Calculated density and effective electron mass of crystals that contain antimony

The density and effective electron mass of 10 crystals that contain antimony are listed in the table below. All values were calculated at the PBE level with GPAW.

| crystal | structure | density (g/cm³) | electron mass (mₑ) |
|---|---|---|---|
| TaSbO5 | Pm | 6.5 | 0.47 |
| Al3SbAs2 | Pm | 3.8 | 0.12 |
| K2NaAu3Sb2 | R-3m | 6.4 | 0.28 |
| Sc2BiSbTe4Se2 | Pm | 5.6 | 0.40 |
| KNa2SbI6 | P4/m | 3.4 | 0.13 |
| NaSbN2 | R-3m | 5.6 | 0.19 |
| NaSbTeSe | R3m | 5.0 | 0.15 |
| K2Ca2SbAs | P4mm | 2.7 | 0.23 |
| Al2GaInSb4 | I-42m | 4.8 | 0.03 |
| Ag3SbSe3 | R3c | 6.2 | 0.41 |

On the whole, crystals with a higher density are found to have a larger effective electron mass. This tendency does not hold for Al2GaInSb4 and K2Ca2SbAs. Although Al2GaInSb4 has the higher density of the two (4.8 g/cm³ against 2.7 g/cm³), its effective electron mass, 0.03 mₑ, is smaller than that of K2Ca2SbAs, 0.23 mₑ. The highest density in the table is found for TaSbO5 (6.5 g/cm³), and the lowest for K2Ca2SbAs (2.7 g/cm³).

With PBE, the calculated volumes typically exceed the measured ones by a small amount, which leads to slightly underestimated densities.